**Table of isotopically pure lattice thermal conductivity at 300 K and lattice parameter c for crystals with the wurtzite structure**

The following table gives the isotopically pure lattice thermal conductivity at 300 K and lattice parameter c for 11 crystals with the wurtzite structure. The values are results of PET-MAD-S 1.6 calculations run in UPET.

```
crystal  lattice thermal conductivity at 300 K, single isotopes (W/(m K))   c (Å)
BN                                                                1191.31  4.2091
SiC                                                                510.59  5.0530
BeO                                                                337.03  4.3717
AlN                                                                279.63  4.9832
SiGe                                                               200.98  6.4784
MgO                                                                103.94  5.0145
ZnS                                                                 45.23  6.2431
ZnTe                                                                25.85  7.0946
MgSe                                                                25.53  6.8197
ZnSe                                                                20.25  6.5747
CdSe                                                                 7.61  7.0743
```

The crystals BN and CdSe mark the two ends of the range in isotopically pure lattice thermal conductivity at 300 K, with 1191.31 W/(m K) and 7.61 W/(m K), respectively. In general, the lattice parameter c is smaller where the isotopically pure lattice thermal conductivity at 300 K is higher. The trend does not hold for all pairs. The isotopically pure lattice thermal conductivity at 300 K of SiC is higher than that of AlN (510.59 W/(m K) against 279.63 W/(m K)), but its lattice parameter c is larger (5.0530 Å against 4.9832 Å). Another case of this kind concerns ZnTe and ZnSe. The isotopically pure lattice thermal conductivity at 300 K of ZnTe, at 25.85 W/(m K), is higher than the 20.25 W/(m K) found for ZnSe. Nevertheless, its lattice parameter c is larger, with 7.0946 Å compared with 6.5747 Å. Averaged over the 3 crystals that contain selenium, the isotopically pure lattice thermal conductivity at 300 K is 17.80 W/(m K). The average for the other crystals is 336.82 W/(m K). The series ZnS 45.23 W/(m K), ZnSe 20.25 W/(m K), ZnTe 25.85 W/(m K) replaces one element by successive members further down the same group. The isotopically pure lattice thermal conductivity at 300 K neither rises nor falls consistently over these steps.